Mean nearest-neighbour distance and density of crystals of the Cu3Au type that contain iridium

We ran LDA calculations in GPAW on 6 crystals of the Cu3Au type that contain iridium, and what you see in the table are the resulting mean nearest-neighbour distance and density. Unlike the other values, the mean atomic mass doesn't come from a calculation. The formula fixes it.

| crystal | mean nearest-neighbour distance (Å) | mean atomic mass (u) | density (g/cm³) |
|---|---|---|---|
| TaIr3 | 2.727 | 189.4 | 21.93 |
| AgIr3 | 2.722 | 171.1 | 19.93 |
| NbIr3 | 2.724 | 167.4 | 19.44 |
| ZrIr3 | 2.759 | 167.0 | 18.67 |
| VIr3 | 2.663 | 156.9 | 19.50 |
| TiIr3 | 2.690 | 156.1 | 18.83 |

If you sort by density, you'll see that the mean atomic mass mostly goes up along with it, so a higher density tends to come with a higher mean atomic mass. If you compare VIr3 with NbIr3, it goes against the trend. VIr3 has the higher density (19.50 g/cm³ against 19.44 g/cm³), and still its mean atomic mass (156.9 u) is lower than that of NbIr3 (167.4 u). Take VIr3 19.50 g/cm³, NbIr3 19.44 g/cm³, TaIr3 21.93 g/cm³. Only one element changes, down the group, and the density shows no steady rise or fall.